We calculate the elastic constant C12 and density of 14 crystals of space group R3m with PET-OMAD-S, using UPET, and collect the results in the table below.

```
crystal       C12 (GPa)  density (g/cm³)
Mg2BeCd2Te5          30             4.87
In7Sb5As2            27             5.66
ScGaAsP              46             3.80
CuGe4Te2Se3          74             6.45
NaBS2                96             2.32
Al4Sb3As             34             4.13
ZnCd2HgSe2S2         44             5.90
Si9Sn5               42             4.05
LiSiGe               34             3.23
CaZnGaPt             93             7.63
CdSnAsN              86             6.36
ZrSiGeC              97             4.62
PdPtTe2              86            10.42
In4Sb2AsP            33             5.49
```

In this table, density and elastic constant C12 show no clear relation. On average, the density comes to 7.25 g/cm³ for the 3 crystals that contain tellurium and to 4.84 g/cm³ for the rest.